Below are 11 point defects in crystals that contain oxygen with their maximum atomic spin moment and maximum gap near the Fermi level, as calculated using GPAW with LDA. Relaxation of the crystal structures had been carried out with PBE beforehand.

```
crystal    crystal structure                                                                 defect  max. spin moment of an atom (μB)  max. gap near the Fermi level (eV)
SiO2                  P6_322                                             Bi-doped, cell of 36 atoms                              0.14                               4.360
MgBe3O4                   Cm                             Be vacancy (site 3 of 3), cell of 31 atoms                              0.34                               4.336
ZrHf3O8                I-42m                                      Li interstitial, cell of 25 atoms                              0.48                               4.044
Mg2B2O5                  P-1                                                                  10% N                              0.30                               3.354
Si2GeO6                   C2                                                                16.7% N                              0.30                               3.154
HfSnO4                  Cmmm  Sn vacancy, +1.6% biaxial strain in the (100) plane, cell of 23 atoms                              0.45                               2.402
Li6MoGeO8                 P2                             Li vacancy (site 5 of 6), cell of 31 atoms                              0.16                               2.251
AlInO3                   R3c                                       F interstitial, cell of 41 atoms                              0.13                               2.097
MgZnO2                  R-3m                                              N-doped, cell of 28 atoms                              0.17                               1.918
AlGaIn2O6              P-6m2                                           In vacancy, cell of 29 atoms                              0.21                               1.630
AlInCdO4                 R3m                                             Ag-doped, cell of 28 atoms                              0.31                               0.476
```

No clear relation between maximum gap near the Fermi level and maximum atomic spin moment shows up in this table. Of the crystals in the table, 3 contain indium. Their mean maximum gap near the Fermi level is 1.401 eV, compared with 3.227 eV for the remainder.